Calculated work function and surface energy of films that contain strontium

For 10 films that contain strontium, the table gives work function and surface energy as calculated with PBE in CP2K.

\begin{tabular}{lrrrr}
\hline
crystal & crystal structure & film & work function (eV) & surface energy (J/m²) \\
\hline
SrRuO3(001) & Pnma & 8.3 Å & 4.623 & 1.063 \\
SrAuSi3(100) & I4mm & 4.5 Å & 4.138 & 0.749 \\
SrZrAl2Ge2(010) & Imm2 & 6.4 Å & 3.836 & 0.824 \\
SrZrGaSb(010) & Amm2 & 8.4 Å & 3.511 & 1.018 \\
SrGe2(11-20) & CdI2 type & 12.5 Å & 3.491 & 0.576 \\
SrSc2HfGe2(100) & I4mm & 6.3 Å & 3.251 & 0.983 \\
SrSi(001) & Cmcm & 8.1 Å & 3.010 & 0.670 \\
SrMg(110) & CsCl type & 8.9 Å & 2.760 & 0.502 \\
Sr3Hg2(100) & P4/mbm & 9.1 Å & 2.726 & 0.493 \\
SrPb(010) & Cmcm & 18.6 Å & 2.279 & 0.316 \\
\hline
\end{tabular}

At 4.623 eV, the work function of SrRuO3(001) is the largest in the table. At 2.279 eV, that of SrPb(010) is the smallest. In most cases, the crystals with the larger work function also have the higher surface energy. One exception is SrAuSi3(100). Its work function is larger than that of SrZrGaSb(010), 4.138 eV against 3.511 eV, but its surface energy is lower, 0.749 J/m² against 1.018 J/m². Similar work function does not mean similar surface energy: SrZrGaSb(010) and SrGe2(11-20) have 3.511 eV and 3.491 eV, but 1.018 J/m² and 0.576 J/m².